**Calculated band gap and ionisation energy of films that contain scandium**

We report the band gap and ionisation energy of 8 films that contain scandium. Every value results from a calculation with HSE06 in VASP. A preceding relaxation with r2SCAN provides the crystal structures used here.

```
crystal           crystal structure   film  band gap (eV)  ionisation energy (eV)
YSc4N5(100)                    I4/m  7.2 Å            1.7                   4.008
ScAsO4(110)                I4_1/amd  7.1 Å            5.2                   9.010
ScN(110)                zinc blende  8.6 Å            2.3                   4.130
YScInN3(110)                   I4mm  9.4 Å            1.8                   4.239
Y4ScAs5(100)                   I4/m  9.0 Å            0.4                   4.293
Sc2Ge2Te4Se(010)                 Cm  8.6 Å            1.6                   5.240
Sc2GeTe3Se(010)                Imm2  5.8 Å            1.2                   4.984
Sc2GeTe4(100)                 I-4m2  8.8 Å            1.2                   5.021
```

We find no clear trend linking the band gap to the ionisation energy across these crystals. The ionisation energy ranges from 4.008 eV for YSc4N5(100) to 9.010 eV for ScAsO4(110). The 3 crystals that contain nitrogen have a mean ionisation energy of 4.126 eV, and the remaining ones a mean ionisation energy of 5.710 eV.